This page gathers effective electron mass and bulk modulus for 8 crystals that contain platinum. None of these numbers are measured. They come from rev-vdW-DF2 calculations run in VASP 6.6.1.

| crystal | electron mass (mₑ) | bulk modulus (GPa) |
|---|---|---|
| PtS2 (P6_3mc) | 0.3 | 50.53 |
| PtSnSe2S2 (Cm) | 0.4 | 37.48 |
| HfPtSe2S2 (Pm) | 0.5 | 37.98 |
| HfPtS4 (P3m1) | 0.6 | 42.19 |
| ZrPt2S6 (P-31m) | 0.9 | 34.79 |
| Zr2PtS6 (P-31m) | 1.0 | 32.81 |
| HfPtSi (half-Heusler) | 1.1 | 168.12 |
| ScPtSb (half-Heusler) | 1.2 | 118.21 |

We do not see any clear link between bulk modulus and effective electron mass for these crystals. ScPtSb comes out on top in effective electron mass, at 1.2 mₑ, while PtS2 sits at the bottom with 0.3 mₑ.